The effective electron mass and volume per atom of 8 crystals that contain scandium were computed in VASP 6.6.1 at the r2SCAN level and are listed here. The mean atomic mass is not a calculated result but follows from the formula.

```
crystal            electron mass (mₑ)  volume per atom (Å³)  mean atomic mass (u)
ScIn3O6 (Pc)                    0.278                 12.16                    49
ScInO3 (Pna2_1)                 0.383                 11.90                    42
YSc2In2N5 (R-3m)                0.403                 12.58                    48
ScInCu2O4 (P-3m1)               0.511                 13.28                    44
Sc2AlGa2N5 (R3m)                0.522                 10.01                    33
Sc2Ge2Te3S2 (Cm)                0.600                 26.36                    76
LaSc2AlO6 (P-3m1)               0.862                 13.14                    35
NaScW2O8 (I-4)                  2.185                 11.68                    47
```

Sorting by the effective electron mass leaves the mean atomic mass without a clear pattern. At 2.185 mₑ, the effective electron mass of NaScW2O8 is the largest in the set, and at 0.278 mₑ, that of ScIn3O6 is the smallest. Split by whether they contain indium, the crystals differ in mean effective electron mass: 0.394 mₑ for those 4, 1.042 mₑ for the others.